# Computed values for crystals of space group Cmcm: mean nearest-neighbour distance and density

Listed here are 12 crystals of space group Cmcm with their mean nearest-neighbour distance and density, all calculated with PBE using VASP.

```
crystal,mean nearest-neighbour distance (Å),density (g/cm³)
Hf3AlN,2.371,11.4
ZrNi,2.654,7.4
InCd2O,2.579,7.4
LaBiTe3,3.053,6.6
ZrCoH3,1.748,6.4
Ag2S,2.443,6.1
SrCuO2,2.055,5.1
CuSeO4,1.730,4.5
FeAsO4,1.757,4.4
BaSi,2.959,4.3
Zn3Se2S,2.362,3.9
K2AgAs,3.002,3.5
```

Of the crystals listed, LaBiTe3 has the largest mean nearest-neighbour distance (3.053 Å) and CuSeO4 the smallest mean nearest-neighbour distance (1.730 Å). Judged from this table, density and mean nearest-neighbour distance are not related in any obvious manner.